The minimum direct gaps in this table belong to 11 crystals that contain sodium and result from calculations with HSE06 in VASP. The crystal structures were relaxed with r2SCAN before these calculations. Note the difference in origin: the calculations give the other values, while the formula gives the mean atomic mass.

| crystal | structure | mean atomic mass (u) | minimum direct gap (eV) |
|---|---|---|---|
| Na3LiO2 | Pn-3m | 17.98 | 4.001 |
| NaF | rock salt | 20.99 | 8.682 |
| Na3YF6 | Fm-3m | 27.19 | 7.326 |
| NaS | P6_3/mmc | 27.52 | 2.409 |
| NaNbO3 | R-3 | 32.78 | 5.674 |
| NaLaTi2O6 | Imm2 | 35.36 | 3.523 |
| NaIO4 | I4_1/a | 35.65 | 3.890 |
| Na3TlF6 | Fm-3m | 38.73 | 5.410 |
| NaGaS2 | I-42d | 39.21 | 3.829 |
| NaCu2SbS4 | I-42m | 50.01 | 1.416 |
| Na2PdI6 | I4/mmm | 101.53 | 1.123 |

The mean atomic mass and the minimum direct gap mostly move in opposite directions: where the mean atomic mass is higher, the minimum direct gap is usually smaller. Na3TlF6 does not fit this tendency: its mean atomic mass is higher than that of NaS (38.73 u against 27.52 u), yet its minimum direct gap is larger, 5.410 eV against 2.409 eV. Na3YF6 likewise departs from the pattern when you set it beside Na3LiO2. Its mean atomic mass is higher (27.19 u versus 17.98 u), but its minimum direct gap is larger, with 7.326 eV against 4.001 eV. Split the table into the 3 crystals that contain fluorine and the rest. The mean minimum direct gap is 7.139 eV in the first group and 3.233 eV in the second. The minimum direct gap ranges from 1.123 eV for Na2PdI6 up to 8.682 eV for NaF. The mean atomic mass is 27.19 u for Na3YF6 and 27.52 u for NaS, almost equal. The minimum direct gap, however, is 7.326 eV for Na3YF6 and 2.409 eV for NaS.